Worked example: densities of states near the Fermi level of crystals of two elements

This table gives calculated values of densities of states near the Fermi level for 11 crystals of two elements. The calculations were done with vdW-DF-C09 in SIESTA. These calculations start from crystal structures that had been relaxed with another method, namely r2SCAN. The mean atomic mass is fixed by the formula alone, so it does not depend on the calculations.

```
crystal          DOS within 0.2 eV of the Fermi level (states/eV per atom)  mean atomic mass (u)
CrO2 (P4_2/mnm)                                                       0.25                  28.0
WO2 (P4_2/mnm)                                                        0.31                  71.9
TaMo2 (P4/mmm)                                                        0.48                 124.3
VO2 (P4_2/mnm)                                                        0.51                  27.6
WMo2 (P4/mmm)                                                         0.54                 125.2
Sb3Te2 (R-3m)                                                         0.54                 124.1
Lu3N2 (R-3m)                                                          0.54                 110.6
Ru3Mo2 (P-3m1)                                                        1.00                  99.0
Zr3Au (Pm-3n)                                                         1.10                 117.7
Pt3Ru5 (P-6m2)                                                        1.12                 136.3
Pt3Mo2 (P-3m1)                                                        1.26                 155.4
```

The highest density of states near the Fermi level in this table is that of Pt3Mo2, 1.26 states/eV per atom, while the lowest is that of CrO2, 0.25 states/eV per atom. The mean atomic mass and the density of states near the Fermi level tend to rise together in this table, although not without exception.

Not every pair follows this. The density of states near the Fermi level of TaMo2 (0.48 states/eV per atom) is lower than that of Ru3Mo2 (1.00 states/eV per atom), even though TaMo2 has a higher mean atomic mass, 124.3 u against 99.0 u. The same thing happens with WMo2 and Zr3Au. Although WMo2 has a higher mean atomic mass than Zr3Au (125.2 u versus 117.7 u), its density of states near the Fermi level is lower (0.54 states/eV per atom versus 1.10 states/eV per atom). The 3 crystals that contain oxygen have a mean density of states near the Fermi level of 0.36 states/eV per atom, while the rest have a mean of 0.82 states/eV per atom.